For each of 13 crystals that contain sulfur, the table gives the elastic constant C12, elastic constant C13, maximum zone-centre phonon frequency without LO shift and elastic constant C33, computed with LDA using the CP2K 2026.2 code.

| crystal | structure | C12 (GPa) | C13 (GPa) | max. phonon at Γ, no LO shift (cm⁻¹) | C33 (GPa) |
|---|---|---|---|---|---|
| ZnCuAgGeS4 | I-4 | 71.92 | 73 | 369.0 | 113 |
| Ge3Te2S | I4/mmm | 57.84 | 8 | 169.4 | 164 |
| CdS | wurtzite | 54.43 | 47 | 302.1 | 102 |
| GaCuS2 | P6_3/mmc | 43.78 | 52 | 475.6 | 316 |
| Hg2TeS | R3m | 41.44 | 39 | 250.8 | 87 |
| Cd2TeS | R3m | 40.15 | 37 | 266.2 | 85 |
| Sb2S3 | R-3m | 32.99 | 29 | 289.9 | 56 |
| Sn6SeS5 | P-3m1 | 32.02 | 49 | 229.4 | 93 |
| Ga3InS4 | P3m1 | 31.63 | 13 | 356.3 | 43 |
| ZrTiS4 | P-3m1 | 31.35 | 11 | 376.1 | 63 |
| Zr2SeS3 | P3m1 | 28.42 | 11 | 343.6 | 52 |
| Al2SeS | P-3m1 | 28.06 | 11 | 481.2 | 37 |
| Ga4TeSe2S | R3m | 25.82 | 13 | 318.0 | 32 |

No crystal in the table has an elastic constant C12 above that of ZnCuAgGeS4, which comes to 71.92 GPa, and none falls below that of Ga4TeSe2S, at 25.82 GPa. On the whole, crystals with a higher elastic constant C12 also have a higher elastic constant C33, though the rule is not strict. One pair that breaks the pattern is ZnCuAgGeS4 and GaCuS2. Although ZnCuAgGeS4 has a higher elastic constant C12 (71.92 GPa, compared with 43.78 GPa for GaCuS2), its elastic constant C33 is lower (113 GPa, compared with 316 GPa). Among the 4 crystals that contain selenium, the mean elastic constant C12 comes to 28.58 GPa, whereas the other crystals average 45.06 GPa.